We calculated the volume per atom, band gap, effective hole mass and density for 10 crystals that contain zinc, using r2SCAN in the unnamed plane-wave code, and collected the results in the table that follows.

\begin{tabular}{lrrrr}
\hline
crystal & volume per atom (Å³) & band gap (eV) & hole mass (mₑ) & density (g/cm³) \\
\hline
MgZn3Pb2Se6 (P31m) & 28.0 & 1.0 & 0.48 & 5.49 \\
ZnGa2SnN4 (I-42m) & 12.4 & 1.1 & 0.28 & 6.37 \\
TaZn2N3 (C2/m) & 10.5 & 1.4 & 0.53 & 9.37 \\
Zn3Hg2Se5 (Imm2) & 25.2 & 0.6 & 0.17 & 6.54 \\
ZnHgS2 (P3m1) & 22.6 & 0.6 & 0.30 & 6.06 \\
MgZn3Te2Se2 (C2) & 26.6 & 2.0 & 0.36 & 4.95 \\
ScZnAsSe (R3m) & 25.7 & 1.9 & 1.60 & 4.27 \\
ZnS (wurtzite) & 19.6 & 2.8 & 0.50 & 4.13 \\
TiZnN2 (P3m1) & 10.6 & 1.3 & 0.43 & 5.54 \\
Zn2AlAgSe2S2 (Fmm2) & 22.0 & 2.0 & 0.93 & 4.61 \\
\hline
\end{tabular}

On the whole, the larger the band gap, the lower the density, as a rule rather than without fail. Compare TaZn2N3 with MgZn3Pb2Se6. The band gap is larger for TaZn2N3 (1.4 eV against 1.0 eV), but the density of TaZn2N3 is higher (9.37 g/cm³ against 5.49 g/cm³).

Whether all of these crystals can be made is not something this kind of calculation shows, and some of them exist only on paper.